Volume per atom and density of states near the Fermi level for a set of crystals that contain lanthanum

The data set covers 17 crystals that contain lanthanum. For each of them the table gives the volume per atom and density of states near the Fermi level, calculated with r2SCAN in VASP 6.6.1.

```
crystal       structure  volume per atom (Å³)  DOS within 0.2 eV of the Fermi level (states/eV per atom)
Sr4La              R-3m                 51.74                                                        1.6
Li3La            P4/mmm                 27.81                                                        1.5
La3Al        Cu3Au type                 31.03                                                        1.3
LaSi2            P6/mmm                 21.63                                                        0.7
La2MgTlAg4       P4/mmm                 23.73                                                        0.7
LaLuTi2O6         I-42m                 11.71                                                        0.6
LaNi2       cubic Laves                 16.26                                                        0.5
LaTl3        Cu3Au type                 28.69                                                        0.5
LaRh2Ge2         I4/mmm                 18.68                                                        0.5
LaLuSn6          P4/mmm                 26.35                                                        0.5
LaIr2       cubic Laves                 19.08                                                        0.5
LaTiTeO2         P4/mmm                 18.70                                                        0.4
LaPt2B2C         I4/mmm                 13.51                                                        0.3
NaLaNb2O6        P4/mmm                 12.92                                                        0.3
LaYCu2Sb4          P4mm                 24.00                                                        0.3
LaLuBiP             R3m                 28.43                                                        0.2
LaLuBiSb            R3m                 32.41                                                        0.1
```

In this table Sr4La reaches the largest volume per atom, 51.74 Å³, while LaLuTi2O6 has the smallest volume per atom, 11.71 Å³. The density of states near the Fermi level and the volume per atom do not follow each other in any clear way here.